The table lists 13 point defects in crystals that contain sulfur with their distance to the site's neighbours, change in volume per atom and maximum gap near the Fermi level, all calculated with LDA in SIESTA.

| crystal | crystal structure | defect | mean distance to neighbours (Å) | change in volume (%) | max. gap near the Fermi level (eV) |
|---|---|---|---|---|---|
| ZnS | zinc blende | N-doped, cell of 32 atoms | 1.9262 | -3.23 | 2.28 |
| Ag3SbS3 | R3c | N-doped, cell of 28 atoms | 2.1058 | -3.12 | 0.25 |
| CdHgS2 | R3m | Al-doped, cell of 28 atoms | 2.2957 | -0.46 | 0.31 |
| NbCu3S4 | P-43m | 25% P | 2.3195 | -0.38 | 1.45 |
| CuBiSCl2 | Cmcm | 16.7% Zn | 2.3316 | 1.55 | 0.53 |
| W2SeS3 | P3m1 | 12.5% Ta | 2.4751 | 0.26 | 0.44 |
| WS2 | P6_3/mmc | 6.25% As | 2.5210 | 0.21 | 0.56 |
| TiSn3Se2S6 | Cm | P-doped, cell of 24 atoms | 2.5390 | 2.16 | 0.22 |
| CdS | zinc blende | Se-doped, cell of 32 atoms | 2.5836 | 0.79 | 1.09 |
| PtSnS4 | P2/m | 6.25% As, −2.25% biaxial strain in the (001) plane | 2.6317 | 0.59 | 0.28 |
| In2S3 | R-3c | 12.5% Cd | 2.6456 | -0.05 | 0.52 |
| TiSn3S8 | R-3m | Br-doped, cell of 24 atoms | 2.8287 | 1.66 | 0.32 |
| CdZnS2 | P3m1 | 5.56% I | 2.8295 | 3.73 | 1.47 |

The distance to the site's neighbours ranges from 1.9262 Å for N-doped ZnS up to 2.8295 Å for CdZnS2 with 5.56% I. As a tendency, the crystals with the larger distances to the site's neighbours are also those with the larger changes in volume per atom, with some exceptions. Compare In2S3 with 12.5% Cd and CuBiSCl2 with 16.7% Zn: the distance to the site's neighbours is 2.6456 Å for In2S3 with 12.5% Cd and 2.3316 Å for CuBiSCl2 with 16.7% Zn, while the change in volume per atom is -0.05 % and 1.55 %. So here the larger distance to the site's neighbours goes with the smaller change in volume per atom. Split by whether they contain tin, the crystals give mean distances to the site's neighbours of 2.6665 Å (the 3 that do) and 2.4034 Å (the rest).